## Table of mean nearest-neighbour distance and surface energy for films that contain nickel

This table holds calculated mean nearest-neighbour distance and surface energy for 11 films that contain nickel. The method is PET-OMat-S, and the program is UPET.

```
crystal,crystal structure,film,mean nearest-neighbour distance (Å),surface energy (J/m²)
Ni2SeS(11-20),P-6m2,5.4 Å,2.2661,0.40
InNiAg(100),I4mm,6.3 Å,2.6027,0.88
CaNi2Si2(100),I4/mmm,8.0 Å,2.3967,1.29
NiPdSi2(010),Pmc2_1,11.7 Å,2.3495,1.52
Al2NiPt(100),Pmn2_1,4.1 Å,2.5006,1.59
NiSi(010),Pmmn,11.5 Å,2.3243,1.65
NiPdSi(10-10),P-62m,21.2 Å,2.3587,1.67
TiNi(010),P2_1/m,6.0 Å,2.4604,2.09
Ni5Pd2(100),C2/m,8.0 Å,2.4815,2.16
FeNiRh2(11-20),P-6m2,6.5 Å,2.4925,2.24
MnNi3(311),Cu3Au type,4.2 Å,2.3601,2.41
```

Between the surface energy and the mean nearest-neighbour distance there is no clear pattern here.